Using the unnamed code, we computed the volume per atom and band gap of 13 crystals that contain oxygen at the PBEsol level. The results are listed in the table.

| crystal | structure | volume per atom (Å³) | band gap (eV) |
|---|---|---|---|
| ZnCd2HgO4 | P3m1 | 15.23 | 0.000 |
| Nb2VMoO8 | Cmm2 | 10.99 | 0.000 |
| Sr3ZrHfRuO9 | P3m1 | 13.20 | 0.000 |
| CdHgO2 | P3m1 | 16.75 | 0.000 |
| KCrBiO3 | Imm2 | 14.66 | 0.000 |
| FeSeO4 | Cmcm | 10.85 | 0.000 |
| Ba2VAlO6 | Pmm2 | 12.05 | 0.541 |
| Mg2Zn3O5 | R3m | 11.84 | 1.216 |
| BaTi2PbO6 | Fm-3m | 12.28 | 1.848 |
| SrTiO3 | R3c | 11.79 | 2.129 |
| ZrSnO4 | C2/m | 14.47 | 3.311 |
| Hf2TiSiO8 | I-4m2 | 11.41 | 3.803 |
| SiO2 | P6_522 | 18.18 | 5.737 |

Within this set, the volume per atom and the band gap show no clear relation to each other. KCrBiO3 and ZrSnO4 have nearly the same volume per atom (14.66 Å³ and 14.47 Å³) but clearly different values of the band gap (0.000 eV and 3.311 eV).